# Volume per atom and effective hole mass for a set of crystals that contain aluminium

The table below gives volume per atom and effective hole mass for 16 crystals that contain aluminium, calculated with r2SCAN using GPAW 26.7.0.

\begin{tabular}{lrrr}
\hline
crystal & structure & volume per atom (Å³) & hole mass (mₑ) \\
\hline
Al2In4Sb3As3 & C2 & 29.45 & 0.106 \\
Al5GaSb6 & Cm & 29.27 & 0.179 \\
SrAl2As2 & P6\_3/mmc & 24.85 & 0.188 \\
Al4Sb3As & I-42m & 27.64 & 0.216 \\
Al4As3P & P-4m2 & 22.32 & 0.289 \\
Al3InAs2P2 & Pmm2 & 22.93 & 0.292 \\
Al3AsP2 & P3m1 & 21.35 & 0.334 \\
AlIn3N4 & Pc & 14.11 & 0.366 \\
AlGa2N3 & P6\_3mc & 11.28 & 0.618 \\
AlB3N4 & P-4m2 & 6.92 & 0.841 \\
Sr2AlSbO6 & Fm-3m & 11.74 & 0.978 \\
SrZrAl2O6 & I-42m & 10.19 & 1.016 \\
ScAl3N4 & P3m1 & 11.38 & 1.375 \\
AlBiO3 & R3m & 11.32 & 1.392 \\
LaScAl2O6 & P-3m1 & 11.90 & 1.715 \\
AlInO3 & R-3 & 10.54 & 2.199 \\
\hline
\end{tabular}

As a rule, the volume per atom is smaller where the effective hole mass is larger. This is a tendency, not a strict law. LaScAl2O6 and AlB3N4 are an example where the tendency fails: the effective hole mass of LaScAl2O6 is larger (1.715 mₑ against 0.841 mₑ), and still its volume per atom, 11.90 Å³, is larger than the 6.92 Å³ found for AlB3N4.